### Estimated Vickers hardness, longitudinal speed of sound, Debye temperature and volume per atom in crystals that contain arsenic, calculated values

Below are 7 crystals that contain arsenic. For each, the table gives estimated Vickers hardness, longitudinal speed of sound, Debye temperature and volume per atom as calculated with PET-OMat-S in UPET 0.3.1.

```
crystal	structure	estimated Vickers hardness (GPa)	longitudinal speed of sound (km/s)	elastic Debye temperature (K)	volume per atom (Å³)
Al3In5Sb6AsP	Pm	3	3.9	227.3	31.7
Al5SbAs3P	Cm	6	5.8	378.3	24.2
Al4GaAs5	Cm	6	5.5	368.3	23.6
Al4GaAs5	Imm2	6	5.5	368.6	23.6
Ga3AsP2	Imm2	7	5.4	379.5	21.8
Al5GaAsP5	Pmm2	7	7.0	481.5	21.3
B4SbAsP2	R3m	17	7.9	678.6	13.9
```

Volume per atom ranges from 13.9 Å³ for B4SbAsP2 to 31.7 Å³ for Al3In5Sb6AsP. A higher estimated Vickers hardness mostly goes with a smaller volume per atom in this table.